For 9 nitrogen-doped crystals that contain oxygen, the gap between filled and empty levels and substitution energy were calculated with PBEsol in GPAW. The values are given below.

| crystal | crystal structure | defect | gap between filled and empty levels (eV) | substitution energy (eV) |
|---|---|---|---|---|
| MgZnCdO3 | Cm | N-doped, cell of 24 atoms | 0.000 | 5.4 |
| TaNbV2O10 | P4 | N-doped, cell of 28 atoms | 0.000 | 5.4 |
| Mg3TeO6 | R-3 | N-doped, cell of 40 atoms | 0.492 | 5.4 |
| SiO2 | P3_121 | N-doped, cell of 27 atoms | 0.751 | 5.2 |
| MgTa2O6 | Pmn2_1 | N-doped, cell of 36 atoms | 0.512 | 5.2 |
| Ba3ZrSn2O9 | P4/mmm | N-doped, cell of 30 atoms | 0.000 | 5.1 |
| Na3SbO3 | I-43m | N-doped, cell of 28 atoms | 0.433 | 5.0 |
| SnSiO4 | P2_1 | N-doped, cell of 24 atoms | 1.044 | 4.8 |
| Zn3CdO4 | P3m1 | N-doped, cell of 32 atoms | 0.000 | 4.4 |

No tendency linking the gap between filled and empty levels to the substitution energy can be made out from these values.

Only neutral defects were considered, and atoms were taken as exchanged with the pure elements.